# Calculated maximum atomic spin moment and formation energy of crystals of four elements

Listed below are 10 crystals of four elements with their maximum atomic spin moment and formation energy. These are calculated values, obtained with PBE+U in VASP. The mean atomic mass in the table is not a result of the calculations. It follows directly from the formula.

```
crystal      structure  mean atomic mass (u)  max. spin moment of an atom (μB)  formation energy (eV/atom)
Rb4Mn3CoF12     I4/mmm                    40                              4.67                      -2.928
MnGaNiO4          Imma                    35                              4.28                      -1.796
NaLa4FeO8         Cmmm                    54                              4.24                      -3.136
Sr2LaFe4O8        Cmmm                    44                              4.06                      -2.315
Cs2Mn2Pb2O7      P-3m1                    69                              3.21                      -1.651
Rb2MnI6O18         R-3                    47                              3.15                      -1.138
RbKNiF4         P4/mmm                    37                              1.83                      -2.749
BaLa3Ni2O8        Amm2                    57                              1.66                      -2.860
Rb2VB2O6          R-3m                    31                              1.05                      -2.550
Ba3Ti4V2O15         C2                    39                              1.02                      -3.276
```

As far as this table shows, the formation energy gives no clear indication of the maximum atomic spin moment. Of the crystals in the table, Rb4Mn3CoF12 has the largest maximum atomic spin moment, at 4.67 μB, and Ba3Ti4V2O15 has the smallest maximum atomic spin moment, at 1.02 μB. Averaged over the 4 crystals that contain manganese, the maximum atomic spin moment is 3.83 μB. For the remaining crystals it is 2.31 μB.